**Calculated formation energy, transverse speed of sound and elastic constant C11 for crystals of space group P3m1**

For this comparison I took 11 crystals of space group P3m1 and calculated their formation energy, transverse speed of sound and elastic constant C11 with PET-OMAD-S, using UPET 0.3.1.

| crystal | formation energy (eV/atom) | transverse speed of sound (km/s) | C11 (GPa) |
|---|---|---|---|
| WMoSi2C4 | 0.191 | 3.5 | 339.99 |
| Al6Cu3Ir | −0.382 | 3.3 | 199.94 |
| Al3BAs2P2 | −0.273 | 3.7 | 140.19 |
| In2CS | 0.262 | 2.4 | 132.00 |
| SiGe11 | 0.009 | 2.9 | 130.15 |
| Si3Sn | 0.129 | 3.2 | 120.48 |
| Ga2In4As3N3 | 0.032 | 2.0 | 109.27 |
| In3AsP2 | −0.196 | 2.4 | 106.79 |
| Ga3SbAs2 | −0.223 | 2.5 | 106.76 |
| Cd8Te3SeS4 | −0.490 | 1.5 | 67.88 |
| SnPbSeS | −0.438 | 1.7 | 49.83 |

I see a general tendency for the elastic constant C11 to be higher when the transverse speed of sound is higher. It is a tendency, not a law. The rule does not hold for Si3Sn compared with In2CS. Its transverse speed of sound is higher (3.2 km/s versus 2.4 km/s), but its elastic constant C11 is lower (120.48 GPa versus 132.00 GPa). The transverse speeds of sound range from 1.5 km/s for Cd8Te3SeS4 up to 3.7 km/s for Al3BAs2P2.